Calculated distance to the site's neighbours and density of states near the Fermi level of point defects in crystals that contain tellurium

The following 9 point defects in crystals that contain tellurium were calculated with r2SCAN+D3(BJ) in the unnamed plane-wave code, and the table gives their distance to the site's neighbours and density of states near the Fermi level.

| crystal | crystal structure | defect | mean distance to neighbours (Å) | DOS within 0.4 eV of the Fermi level (states/eV per atom) |
|---|---|---|---|---|
| NbWTe2Se2 | P-6m2 | 25% Sb | 2.96 | 0.39 |
| NbTe2 | CdI2 type | 25% Bi | 3.00 | 0.64 |
| PtTe2 | CdI2 type | I-doped, cell of 27 atoms | 2.85 | 0.36 |
| ZrSnTe4 | P-3m1 | In-doped, cell of 24 atoms | 2.94 | 0.33 |
| ZrMo3Te8 | Pm | Br-doped, cell of 24 atoms | 2.81 | 0.48 |
| Sb8Te3 | R-3m | 4.17% Nb | 2.87 | 0.30 |
| Hf2TeSe2S | P3m1 | Sb-doped, cell of 24 atoms | 2.93 | 0.17 |
| PtTeS | P-3m1 | Sb-doped, cell of 24 atoms | 2.66 | 0.40 |
| Zr3Te2 | I4/mmm | Se-doped, cell of 25 atoms | 2.77 | 0.58 |

NbTe2 with 25% Bi has the highest density of states near the Fermi level in this set (0.64 states/eV per atom). The lowest value is that of Sb-doped Hf2TeSe2S (0.17 states/eV per atom). The density of states near the Fermi level and the distance to the site's neighbours show no consistent trend with respect to each other here.